**Results for phosphorus vacancies: outward shift of the neighbours and maximum shift of a host atom**

This table holds outward shift of the neighbours and maximum shift of a host atom of 8 phosphorus vacancies, each computed with MACE-MPA-0+D3(BJ) using MACE.

| crystal | crystal structure | defect | mean outward shift of neighbours (Å) | max. shift of a host atom (Å) |
|---|---|---|---|---|
| In5As2P3 | Cm | P vacancy (site 2 of 3), cell of 29 atoms | −0.453 | 0.53 |
| GaAlP2 | R3m | P vacancy (next to 3 Al and 1 Ga), cell of 27 atoms | −0.369 | 0.55 |
| Ga3InB2P6 | P3m1 | P vacancy (site 1 of 6), cell of 35 atoms | 0.523 | 0.69 |
| Ga2In2AsP3 | Cmm2 | P vacancy (site 2 of 2), cell of 31 atoms | −0.390 | 0.57 |
| Al2Ga2BP5 | R3m | P vacancy (next to 3 B and 1 Ga), cell of 29 atoms | 0.609 | 0.77 |
| Al2InP3 | P3m1 | P vacancy (next to 3 Al and 1 In), −2.4% biaxial strain in the (0001) plane, cell of 23 atoms | −0.323 | 0.84 |
| Al2PN | R3m | P vacancy, cell of 51 atoms | −0.236 | 0.38 |
| ZnSnP2 | I-42d | P vacancy, cell of 31 atoms | −0.004 | 0.41 |

This table shows no consistent relation between the maximum shift of a host atom and the outward shift of the neighbours. The maximum shift of a host atom is largest for the P vacancy in Al2InP3 and smallest for the P vacancy in Al2PN, at 0.84 Å and 0.38 Å.